Films that contain germanium: surface energy and ionisation energy

This section collects surface energy and ionisation energy for 8 films that contain germanium. The values are results of PBEsol calculations carried out with GPAW.

| crystal | crystal structure | film | surface energy (J/m²) | ionisation energy (eV) |
|---|---|---|---|---|
| Mg4SiGe(11-20) | R-3m | 9.0 Å | 0.842 | 3.9 |
| GeO2(110) | I-42d | 7.2 Å | 1.505 | 8.1 |
| CaSiGe(11-20) | R3m | 9.7 Å | 0.957 | 3.3 |
| GeTe(11-20) | R3m | 16.6 Å | 0.352 | 4.7 |
| GeSnO4(100) | P-42_1m | 6.9 Å | 1.138 | 8.0 |
| MgTiAu2Ge2(11-20) | R3m | 6.4 Å | 1.259 | 4.5 |
| K2GeF6(10-10) | P-3m1 | 14.6 Å | 0.200 | 7.3 |
| Ge4TeSeS2(010) | Cm | 4.0 Å | 0.252 | 4.9 |

For these crystals, knowing the ionisation energy says little about the surface energy. At the upper end of the surface energy column stands GeO2(110) with 1.505 J/m². At the lower end stands K2GeF6(10-10) with 0.200 J/m².